Germanium-doped crystals: substitution energy and change in volume per atom

The table lists the substitution energy and change in volume per atom of 15 germanium-doped crystals, calculated with PET-MAD-S 1.6+D3(BJ) in UPET.

```
crystal,crystal structure,defect,substitution energy (eV),change in volume (%)
Al2GaAs2P,P3m1,"Ge-doped, cell of 24 atoms",2.1,0.50
Ga5AsP4,Cm,"Ge-doped, cell of 30 atoms",1.1,0.07
In2AsP,R3m,"Ge-doped, cell of 28 atoms",0.7,-1.30
Ga4AsP3,Amm2,"Ge-doped, cell of 32 atoms",1.0,0.09
AlGaIn2Sb4,Cm,"Ge-doped, cell of 32 atoms",0.8,0.25
CsRbAgSbCl6,F-43m,"Ge-doped, cell of 40 atoms",0.1,-1.62
InAlSb2,P-4m2,"Ge-doped, cell of 32 atoms",0.7,-1.36
AlInAs2,P-4m2,"Ge-doped, cell of 32 atoms",1.3,0.34
Ga2AsP,Pm,"Ge-doped, cell of 24 atoms",1.3,0.20
Al3Ga3Sb5As,Cm,"Ge-doped, cell of 24 atoms",0.6,-1.96
GaP,R-3m,"Ge-doped, +0.75% biaxial strain in the (0001) plane, cell of 28 atoms",0.8,0.12
As2Te3,C2/m,"Ge-doped, cell of 30 atoms",-0.1,-0.16
AlGaSbAs,P3m1,"Ge-doped, −2% biaxial strain in the (0001) plane, cell of 36 atoms",0.4,-0.52
Al2Ga5As7,R3m,"Ge-doped, cell of 42 atoms",1.0,0.29
GaInO3,P6_3/mmc,"Ge-doped, cell of 30 atoms",1.1,-0.14
```

Of all crystals listed, Ge-doped Al2GaAs2P has the highest substitution energy (2.1 eV), while Ge-doped As2Te3 has the lowest substitution energy (-0.1 eV). The change in volume per atom mostly increases with the substitution energy, so a higher substitution energy usually means a larger change in volume per atom.

A departure from this pattern appears for Ge-doped Ga5AsP4 and Ge-doped AlGaIn2Sb4. The substitution energy is higher for Ge-doped Ga5AsP4 (1.1 eV) than for Ge-doped AlGaIn2Sb4 (0.8 eV), yet the change in volume per atom is smaller for Ge-doped Ga5AsP4 (0.07 %) than for Ge-doped AlGaIn2Sb4 (0.25 %). Ge-doped InAlSb2 and Ge-doped As2Te3 likewise run against the tendency. With 0.7 eV, Ge-doped InAlSb2 has a higher substitution energy than Ge-doped As2Te3, which has -0.1 eV. Nevertheless, the change in volume per atom of Ge-doped InAlSb2 is smaller: -1.36 % versus -0.16 %. The 6 crystals that contain phosphorus have a mean substitution energy of 1.2 eV, compared with 0.7 eV for the others.